**A look at density and basal-plane product of resistivity and mean free path in crystals that contain lithium**

Calculations with PBE, run in SIESTA 5.4.2, supplied the density and basal-plane product of resistivity and mean free path of the 8 crystals that contain lithium collected in the table below.

| crystal | structure | density (g/cm³) | basal-plane product of resistivity and mean free path (×10⁻¹⁶ Ω m²) |
|---|---|---|---|
| LiAg | WC type | 5.7 | 9.2 |
| LiPt | WC type | 12.0 | 7.2 |
| LiTiS2 | P-3m1 | 3.1 | 10.6 |
| LiAg | I4_1/amd | 5.8 | 12.4 |
| LiIr | WC type | 12.4 | 5.3 |
| Li3In2 | R-3m | 4.3 | 15.3 |
| LiAg | R-3m | 5.8 | 8.4 |
| LiTi2 | I4/mmm | 3.1 | 16.7 |

The density and the basal-plane product of resistivity and mean free path tend to pull in opposite directions: where the density is higher, the basal-plane product of resistivity and mean free path is usually smaller. The comparison between LiAg (I4_1/amd) and LiAg (WC type) breaks the pattern. The density is 5.8 g/cm³ for LiAg (I4_1/amd) and 5.7 g/cm³ for LiAg (WC type), but the basal-plane product of resistivity and mean free path of LiAg (I4_1/amd), 12.4 ×10⁻¹⁶ Ω m², is larger than the 9.2 ×10⁻¹⁶ Ω m² found for LiAg (WC type). Of all the crystals listed, LiTi2 has the largest basal-plane product of resistivity and mean free path, namely 16.7 ×10⁻¹⁶ Ω m², and LiIr the smallest, namely 5.3 ×10⁻¹⁶ Ω m².